### Distance to the site's neighbours and change in volume per atom calculated for point defects in crystals that contain niobium

Using UPET 0.3.1 with PET-OMat-S, we calculated the distance to the site's neighbours and change in volume per atom of 12 point defects in crystals that contain niobium. The table summarizes the values.

```
crystal     crystal structure                      defect  mean distance to neighbours (Å)  change in volume (%)
Nb3Ga                   Pm-3n  Pb-doped, cell of 32 atoms                             3.01                  1.59
NbAl10Mo                  R-3  Si-doped, cell of 48 atoms                             2.80                 -0.37
TiNbSi4                  Pmma                    6.25% Ga                             2.79                  0.67
Ta2NbRu9                 Cmmm                    11.1% Pt                             2.78                  0.63
TiNbAl2Ru4               R-3m                      25% Zn                             2.68                  0.09
Nb4AsP3                    Cc  Ge-doped, cell of 32 atoms                             2.64                  0.72
NbCr2             cubic Laves  Fe-doped, cell of 24 atoms                             2.46                 -0.52
Ta3NbC3                   R3m                    8.33% Sn                             2.34                  1.35
TiTaNb2C2                P3m1                     16.7% W                             2.12                 -0.37
TiNbS4                   Cmmm   N-doped, cell of 24 atoms                             2.01                 -1.78
LiNbO3                    R3c  Pt-doped, cell of 40 atoms                             2.01                 -0.72
Nb2O5                    C2/m   V-doped, cell of 28 atoms                             1.95                 -1.82
```

The largest change in volume per atom in the table belongs to Pb-doped Nb3Ga (1.59 %), and the smallest belongs to V-doped Nb2O5 (-1.82 %). In most cases, a larger change in volume per atom goes together with a larger distance to the site's neighbours. Comparing Ta3NbC3 with 8.33% Sn with Si-doped NbAl10Mo shows an exception. The change in volume per atom of Ta3NbC3 with 8.33% Sn is larger (1.35 % against -0.37 %), while its distance to the site's neighbours is smaller (2.34 Å against 2.80 Å).